### A table of elastic constant C12 and lattice parameter a for crystals of space group I-4m2

For this part of the report we calculated the elastic constant C12 and lattice parameter a of 15 crystals of space group I-4m2 using GFN1-xTB in tblite 0.8.0, and the results are collected in the table.

```
crystal     C12 (GPa)  a (Å)
AlGa2In2P5      36.59  4.066
NbSi4C5         67.95  3.168
Al3Ga2As4N      37.15  3.904
Al2GaAsP2       30.03  3.958
Ga2InAsP2       36.65  4.063
GaIn2AsP2       36.22  4.140
Ga3As2P         27.84  4.052
Al5SbAs2P2      34.01  3.971
TiSi4C5         72.30  3.169
Si9Sn           38.93  4.001
B3PN2           54.90  2.805
AlIn4P5         41.55  4.182
Ga2In3P5        37.62  4.104
Si4GeSn         44.54  4.087
Si2Sn           41.38  4.129
```

We looked for a link between the elastic constant C12 and the lattice parameter a, but in this table there is no clear one. The elastic constant C12 ranges from 27.84 GPa for Ga3As2P up to 72.30 GPa for TiSi4C5.